# Calculation record: maximum atomic spin moment and ionisation energy of sheets that contain chromium

The table lists the calculated maximum atomic spin moment and ionisation energy of 13 sheets that contain chromium. All values were obtained with PBE in VASP 6.6.1.

| crystal | max. spin moment of an atom (μB) | ionisation energy (eV) |
|---|---|---|
| CrFeBr6 | 3.74 | 6.513 |
| CrMoGe2Te6 | 3.13 | 5.043 |
| CrMoGe2Se6 | 3.05 | 5.163 |
| CrI3 | 3.01 | 5.792 |
| Cr2SiGeSe6 | 2.99 | 5.655 |
| CrI2Cl | 2.98 | 5.891 |
| CrAlBr6 | 2.96 | 6.529 |
| CrBr3 | 2.93 | 6.303 |
| CrGaBr6 | 2.93 | 6.587 |
| CrSBr | 2.92 | 5.888 |
| CrIO | 2.92 | 4.771 |
| CrBrO | 2.87 | 5.356 |
| CrClO | 2.86 | 5.767 |

In the table, the maximum atomic spin moment of CrFeBr6 (3.74 μB) is the largest, and that of CrClO (2.86 μB) the smallest. Ordering the crystals by ionisation energy gives no recognisable order in the maximum atomic spin moment.